All values in this table were calculated with PBE+D3(BJ), using CP2K. It covers the bulk modulus and minimum optical phonon frequency of 8 crystals of space group P3m1 that contain arsenic.

```
crystal,bulk modulus (GPa),min. optical phonon at Γ (cm⁻¹)
Al2SbAs,60.5,54
Al3As2P,77.1,67
Al3AsP2,82.0,78
Al2GaAsN2,117.9,105
AlIn2As3,58.8,32
AlInSbAs,53.5,38
Al2BiAs,53.7,40
Al2GaSb2As,56.3,45
```

In most cases, the crystals with the higher minimum optical phonon frequency also showed the higher bulk modulus. The trend did not hold for Al2BiAs compared with AlIn2As3. Although Al2BiAs had the higher minimum optical phonon frequency (40 cm⁻¹ versus 32 cm⁻¹), its bulk modulus (53.7 GPa) was lower than that of AlIn2As3 (58.8 GPa). The minimum optical phonon frequency ranged from 32 cm⁻¹ for AlIn2As3 to 105 cm⁻¹ for Al2GaAsN2.

These calculations did not establish whether every crystal listed could be made. Some of them existed only on paper.